# Table: electron affinity and minimum direct gap of films with (11-20) faces

Here you find 14 films with (11-20) faces, each with its electron affinity and minimum direct gap. These numbers come from LDA calculations run in VASP 6.6.1.

```
crystal,crystal structure,film,electron affinity (eV),minimum direct gap (eV)
GeSn(11-20),R-3m,"4.3 Å, H-capped",3.6,1.8
ScAlO3(11-20),R3c,5.0 Å,2.9,4.0
Li3Sb(11-20),P6_3/mmc,4.6 Å,2.8,0.8
GaInSbAs(11-20),P3m1,4.2 Å,4.1,1.3
BN(11-20),wurtzite,6.4 Å,3.3,3.9
ScAlN2(11-20),P-6m2,7.0 Å,2.6,1.1
Al2GaP3(11-20),P3m1,9.6 Å,4.9,1.1
TlBiTeSe(11-20),R3m,8.7 Å,4.0,0.9
CdPbTeSe(11-20),R3m,4.2 Å,3.9,1.7
SiGe3(11-20),R3m,"12.0 Å, H-capped",3.7,0.8
Zn5Se2S3(11-20),R3m,5.7 Å,3.8,2.4
LiTaO3(11-20),R3c,10.2 Å,3.8,3.4
Si(11-20),P6_3/mmc,"9.5 Å, H-capped",3.7,1.5
MgGeO3(11-20),R-3,7.4 Å,4.6,2.7
```

The 3 crystals that contain oxygen have a mean minimum direct gap of 3.4 eV, while the others average 1.6 eV. Knowing the minimum direct gap of a crystal here does not tell you much about its electron affinity.